# Table of shear modulus and longitudinal speed of sound for crystals of two elements

Calculations with LDA in CP2K 2026.2 gave the shear modulus and longitudinal speed of sound shown here for 13 crystals of two elements.

```
crystal     structure  shear modulus (GPa)  longitudinal speed of sound (km/s)
La3Sn      Cu3Au type                 26.3                                 3.4
La3Al      Cu3Au type                 22.3                                 3.5
CaSn3      Cu3Au type                 24.3                                 3.6
CuTe        rock salt                 30.1                                 4.0
ZnS            P6_222                 46.0                                 5.7
Ca2Si    antifluorite                 26.3                                 6.1
SiGe             Imm2                 61.5                                 6.4
CaAl2     cubic Laves                 46.1                                 6.8
SnO2             Pa-3                117.1                                 6.9
ZrSi             Pnma                103.3                                 7.1
BAs       zinc blende                135.4                                 7.8
MnSi2          I4/mcm                127.0                                 8.5
VSi2           P6_222                164.5                                 9.2
```

Where the longitudinal speed of sound is higher, the shear modulus is mostly higher as well. The tendency does not hold in every case. Compare CaSn3 and La3Sn: the former has the higher longitudinal speed of sound (3.6 km/s against 3.4 km/s), but its shear modulus is lower (24.3 GPa against 26.3 GPa).

For CaAl2 and SnO2, the longitudinal speed of sound is 6.8 km/s and 6.9 km/s respectively, nearly the same, whereas the shear modulus is 46.1 GPa and 117.1 GPa. The 5 crystals that contain silicon have a mean longitudinal speed of sound of 7.5 km/s, the remaining ones a mean of 5.2 km/s.